### Zirconium-doped crystals: substitution energy and maximum atomic spin moment

The following table holds calculated substitution energy and maximum atomic spin moment for 6 zirconium-doped crystals. We run all calculations with PBEsol in GPAW 26.7.0.

| crystal | crystal structure | defect | substitution energy (eV) | max. spin moment of an atom (μB) |
|---|---|---|---|---|
| TaFePb2O6 | Fm-3m | Zr-doped, cell of 40 atoms | −6.683 | 3.85 |
| AsI3 | – | Zr-doped, sheet, cell of 32 atoms | −2.592 | 0.42 |
| NaNO2 | Imm2 | Zr-doped, cell of 32 atoms | −1.187 | 0.22 |
| HfCoSi | half-Heusler | Zr-doped, cell of 24 atoms | −0.086 | 0.37 |
| Ta2O5 | Pbam | Zr-doped, cell of 28 atoms | 0.794 | 0.09 |
| LaYO3 | P3m1 | Zr-doped, cell of 30 atoms | 2.014 | 0.15 |

Crystals with a higher substitution energy mostly have a smaller maximum atomic spin moment. The tendency does not hold for Zr-doped HfCoSi and Zr-doped NaNO2. With −0.086 eV against −1.187 eV, Zr-doped HfCoSi has the higher substitution energy, yet its maximum atomic spin moment (0.37 μB) is larger than that of Zr-doped NaNO2 (0.22 μB). Zr-doped TaFePb2O6 shows the largest maximum atomic spin moment in the table, at 3.85 μB, while Zr-doped Ta2O5 has the smallest, at 0.09 μB.

The defects are neutral, and their energies refer to atoms exchanged with the pure elements.